This entry collects mean nearest-neighbour distance and density for 11 crystals that contain silicon. The values come from r2SCAN calculations carried out in the unnamed plane-wave code. No calculation is needed for the mean atomic mass, which is determined by the formula.

| crystal | mean atomic mass (u) | mean nearest-neighbour distance (Å) | density (g/cm³) |
|---|---|---|---|
| Ni3Pt5Si7Ge (Pm) | 88.79 | 2.3601 | 10.45 |
| AuPdSiSb (P3m1) | 113.31 | 2.6232 | 9.62 |
| HfTiSi (P4/nmm) | 84.81 | 2.6915 | 8.23 |
| Ba6SiSnO10 (I-42m) | 62.82 | 2.1813 | 5.92 |
| ZrSiGe2O8 (Amm2) | 32.71 | 1.8528 | 5.48 |
| HfSi4Ge5 (I-4m2) | 65.40 | 2.4295 | 4.78 |
| Mg4SiGeSn2N8 (P1) | 34.21 | 1.9251 | 4.54 |
| Si2Ge3C7 (Cm) | 29.84 | 1.7317 | 4.28 |
| HfSi2O6 (C2) | 36.74 | 1.6515 | 4.01 |
| SiC (C2/c) | 20.05 | 1.7803 | 3.23 |
| SiC (P-6m2) | 20.05 | 1.7677 | 3.04 |

The density ranges from 3.04 g/cm³ for SiC (P-6m2) to 10.45 g/cm³ for Ni3Pt5Si7Ge. Crystals with a higher density generally have a higher mean atomic mass as well, though not without exception. ZrSiGe2O8 does not follow this pattern: its density is higher than that of HfSi2O6 (5.48 g/cm³ against 4.01 g/cm³), yet its mean atomic mass is lower (32.71 u against 36.74 u). The lower density of HfSi2O6 compared with ZrSiGe2O8, despite its heavier atoms, comes from its larger volume per atom, 15.22 Å³ against 9.91 Å³. As density is mean atomic mass over volume per atom, this accounts for the difference. Averaged over the 3 crystals that contain carbon, the density is 3.52 g/cm³, compared with 6.63 g/cm³ for the others.